Crystals that contain nitrogen: calculated formation energy, minimum optical phonon frequency, maximum zone-centre phonon frequency without LO shift and mean nearest-neighbour distance

The table below lists the formation energy, minimum optical phonon frequency, maximum zone-centre phonon frequency without LO shift and mean nearest-neighbour distance of 6 crystals that contain nitrogen, as calculated with MACE-MPA-0 in MACE.

```
crystal,structure,formation energy (eV/atom),min. optical phonon at Γ (cm⁻¹),"max. phonon at Γ, no LO shift (cm⁻¹)",mean nearest-neighbour distance (Å)
Ta5V3N8,Fmm2,-0.980,103.6,538.31,2.150
Zr3Ta5N8,Amm2,-1.303,92.0,649.99,2.222
Ti2Mo2CN,I-4m2,-0.570,100.3,714.88,2.055
SiN2O7,P6_3/m,-0.423,-933.5,933.24,1.416
ZrRu2N3,I4/mmm,-0.231,-281.5,525.50,2.022
B6PN5,Cm,-0.722,290.5,956.39,1.609
```

Comparing the columns shows that a lower formation energy mostly accompanies a larger mean nearest-neighbour distance, even if the pattern has exceptions. A counterexample appears with Ti2Mo2CN and B6PN5: with 2.055 Å against 1.609 Å, Ti2Mo2CN has the larger mean nearest-neighbour distance, and still its formation energy is higher, at -0.570 eV/atom compared with -0.722 eV/atom. The highest formation energy in this set belongs to ZrRu2N3 (-0.231 eV/atom), and the lowest formation energy belongs to Zr3Ta5N8 (-1.303 eV/atom).

A negative value among the phonon frequencies below marks an imaginary mode, which tells us that the crystal is not stable in this form.